# Calculated elastic constant C12, elastic constant C13 and longitudinal speed of sound for elemental crystals

This file covers 6 elemental crystals. Their elastic constant C12, elastic constant C13 and longitudinal speed of sound are results of calculations with GFN1-xTB in tblite, not measured values.

\begin{tabular}{lrrrr}
\hline
crystal & structure & C12 (GPa) & C13 (GPa) & longitudinal speed of sound (km/s) \\
\hline
Ge & P4\_32\_12 & 35 & 32.46 & 4.5 \\
Ge & I4\_1/amd & 41 & 53.57 & 4.8 \\
Ru & hcp & 115 & 105.07 & 5.9 \\
Rh & hcp & 118 & 163.35 & 4.5 \\
Ti & hcp & 119 & 106.13 & 7.2 \\
C & I4/mmm & 231 & 168.88 & 17.7 \\
\hline
\end{tabular}

The elastic constant C13 ranges from 32.46 GPa for Ge (P4_32_12) to 168.88 GPa for C. Crystals with a higher elastic constant C12 tend to have a higher elastic constant C13 as well, although the relation is not strict. One case that departs from this is Ti, whose elastic constant C12 of 119 GPa exceeds the 118 GPa of Rh, while its elastic constant C13 of 106.13 GPa is lower than the 163.35 GPa of Rh.